Calculated volume per atom, Young's modulus, Debye temperature and Poisson's ratio of crystals of space group P1

Below are volume per atom, Young's modulus, Debye temperature and Poisson's ratio for 15 crystals of space group P1, as obtained from calculations with MACE-MPA-0 in MACE 0.3.16.

```
crystal         volume per atom (Å³)  Young's modulus (GPa)  elastic Debye temperature (K)  Poisson's ratio
Zn4Si3GeN8                    10.929                 265.75                            682             0.26
Mg2WMoH4O10                   12.545                  69.62                            391             0.28
Zn3Be3Te4Se2                  24.173                  75.60                            276             0.28
ZrSiGeSnO8                    20.572                  26.95                            237             0.16
Sc2Al4GaInO12                 11.422                 194.81                            627             0.29
La8Se7SO4                     24.402                  74.96                            251             0.31
Sc2AlIn3N6                    14.553                 132.82                            425             0.32
Li2Ga2SiGe3O12                11.325                 101.60                            441             0.33
YSc2AlN4                      11.996                 268.58                            714             0.20
Zr3Hf3O2                      17.754                 153.39                            310             0.33
La8SeS7O4                     22.977                  81.68                            283             0.31
Li4GeSn3N4O4                  12.992                 100.97                            417             0.24
Si22SnC                       20.063                 110.80                            503             0.25
Al3PdPt3Ge                    14.868                 135.13                            280             0.36
RuOs3GeSn3                    16.749                 196.55                            306             0.30
```

A higher Debye temperature mostly goes with a smaller volume per atom in this table. Si22SnC and Mg2WMoH4O10 do not follow this tendency. Si22SnC has the higher Debye temperature (503 K against 391 K), but its volume per atom is larger (20.063 Å³ against 12.545 Å³). The largest volume per atom in the table belongs to La8Se7SO4 (24.402 Å³), the smallest to Zn4Si3GeN8 (10.929 Å³).